## Calculated formation energy, shear modulus and Poisson's ratio of crystals of space group R3m that contain oxygen

Calculations with VASP 6.6.1 at the PBEsol level yielded the formation energy, shear modulus and Poisson's ratio reported below for 16 crystals of space group R3m that contain oxygen.

| crystal | formation energy (eV/atom) | shear modulus (GPa) | Poisson's ratio |
|---|---|---|---|
| ScAlO3 | -3.3539 | 97.03 | 0.2962 |
| HfSnO3 | -2.6440 | 57.52 | 0.3123 |
| HfGeO3 | -2.5938 | 48.85 | 0.3320 |
| ScInO3 | -2.5787 | 57.76 | 0.3431 |
| CsLiTaNbO6 | -2.5348 | 29.49 | 0.3788 |
| ScInCdO4 | -2.1351 | 36.16 | 0.3858 |
| CaZnO2 | -2.0890 | 16.03 | 0.4236 |
| MgCdO2 | -1.8160 | 28.48 | 0.3792 |
| MgZnCd2O4 | -1.5082 | 26.12 | 0.3924 |
| Zn3CdO4 | -1.3324 | 27.51 | 0.4011 |
| MnNiAs2O6 | -1.1987 | 48.59 | 0.3005 |
| Al2CO | -1.1047 | 60.86 | 0.3202 |
| LiCoSeO | -0.9849 | 19.10 | 0.3393 |
| NaCNO | -0.9671 | 5.44 | 0.4057 |
| Rb2IBrO6 | -0.9321 | 15.33 | 0.2228 |
| AgNO3 | -0.3037 | 5.17 | 0.4423 |

- Of all entries, ScAlO3 shows the highest shear modulus, 97.03 GPa, and AgNO3 the lowest, 5.17 GPa.
- In general, a higher shear modulus goes along with a lower formation energy in this set.
- For Al2CO and CsLiTaNbO6 the tendency does not hold. With 60.86 GPa, the shear modulus of Al2CO is higher than the 29.49 GPa of CsLiTaNbO6, yet its formation energy, -1.1047 eV/atom, is higher than -2.5348 eV/atom.
- The 3 crystals that contain scandium have a mean shear modulus of 63.65 GPa, while the remaining ones average 29.88 GPa.